**Crystals of space group Imm2 that contain sulfur: Poisson's ratio and Young's modulus**

Each of the 9 crystals of space group Imm2 that contain sulfur below appears with its Poisson's ratio and Young's modulus, computed with PBE in VASP.

```
crystal    Poisson's ratio  Young's modulus (GPa)
MgCd2Te2S            0.342                   38.0
Cd2HgS3              0.356                   45.5
Mg3Se2S              0.340                   46.7
ZnHg2TeS2            0.335                   48.0
ZnHg2S3              0.344                   53.3
Zn2CdTeS2            0.323                   57.5
MgZn2TeS2            0.318                   59.1
BeCd2Se2S            0.320                   59.7
Zn5TeSe3S            0.295                   68.6
```

In general, a higher Poisson's ratio goes with a lower Young's modulus in this table, though not in every case. Compared with Mg3Se2S, ZnHg2S3 has the higher Poisson's ratio (0.344 against 0.340), but its Young's modulus, 53.3 GPa, is higher than the 46.7 GPa of Mg3Se2S. Among these crystals, the highest Poisson's ratio belongs to Cd2HgS3, at 0.356, and the lowest to Zn5TeSe3S, at 0.295. Although the Poisson's ratio of MgCd2Te2S (0.342) is close to that of ZnHg2S3 (0.344), their Young's modulus differs clearly, at 38.0 GPa and 53.3 GPa. Taking only the 3 crystals that contain mercury, the mean Poisson's ratio comes to 0.345. The remaining crystals give 0.323.